Computed ionisation energy, electron affinity and minimum direct gap for a set of films that contain sulfur

Using CP2K with LDA, I calculated the ionisation energy, electron affinity and minimum direct gap of 7 films that contain sulfur, and these are the values. I used structures that had been relaxed beforehand with HSE06.

```
crystal          crystal structure    film  ionisation energy (eV)  electron affinity (eV)  minimum direct gap (eV)
Mg2CdSeS2(100)              Cmc2_1  18.5 Å                    6.17                   3.971                    2.201
Zn3HgS4(11-20)                P3m1   5.8 Å                    6.17                   4.160                    2.011
YS2(010)                      C2/m   8.5 Å                    5.13                   3.458                    1.679
Bi2SO2(100)                   Pnnm   7.6 Å                    5.26                   3.772                    1.586
AlAgHg2S4(100)               I-42m   8.6 Å                    6.22                   4.906                    1.427
Cd3Hg2SeS4(100)              I-4m2   8.3 Å                    5.70                   4.775                    0.922
Ag2SnSeS2(100)              Cmc2_1  12.2 Å                    5.52                   4.719                    0.805
```

Broadly, the ionisation energy rises with the electron affinity across the table, though not in every case. One exception is Ag2SnSeS2(100): its electron affinity is larger than that of Mg2CdSeS2(100) (4.719 eV against 3.971 eV), yet its ionisation energy is lower (5.52 eV against 6.17 eV). Averaged over the 3 crystals that contain mercury, the electron affinity is 4.614 eV, against 3.980 eV for the rest. AlAgHg2S4(100) has the largest electron affinity in the table (4.906 eV), and YS2(010) has the smallest electron affinity (3.458 eV).